Computed surface energy and mean nearest-neighbour distance of films with (100) faces that contain silicon

Below you will find surface energy and mean nearest-neighbour distance of 9 films with (100) faces that contain silicon. The numbers come from MACE-MPA-0 calculations run in MACE.

```
crystal         crystal structure    film  surface energy (J/m²)  mean nearest-neighbour distance (Å)
Si3GeC2(100)                 Imm2   6.5 Å                  1.331                               1.9477
VCo2NiSi2(100)             Pmn2_1   3.6 Å                  2.184                               2.2622
NiSi(100)                    Pnma   5.1 Å                  1.994                               2.2821
CoPtSiGe(100)              Pmn2_1   7.0 Å                  1.587                               2.3192
HfCoNiSi2(100)              I-4m2   7.4 Å                  2.174                               2.3409
PtSi(100)                    Pnma   5.7 Å                  1.424                               2.3874
ThCu2Si2(100)              P4/nmm   6.1 Å                  1.301                               2.5191
YAlSi(100)                   Cmcm   8.0 Å                  1.229                               2.7192
Ba3Al2Si2(100)               Immm  10.6 Å                  0.654                               2.9099
```

For mean nearest-neighbour distance, the range runs from 1.9477 Å for Si3GeC2(100) up to 2.9099 Å for Ba3Al2Si2(100). In most cases a higher surface energy goes along with a smaller mean nearest-neighbour distance. HfCoNiSi2(100) and Si3GeC2(100) are a case where it does not hold. HfCoNiSi2(100) has 2.174 J/m² for surface energy and Si3GeC2(100) has 1.331 J/m², yet the mean nearest-neighbour distance of HfCoNiSi2(100) is larger, at 2.3409 Å against 1.9477 Å.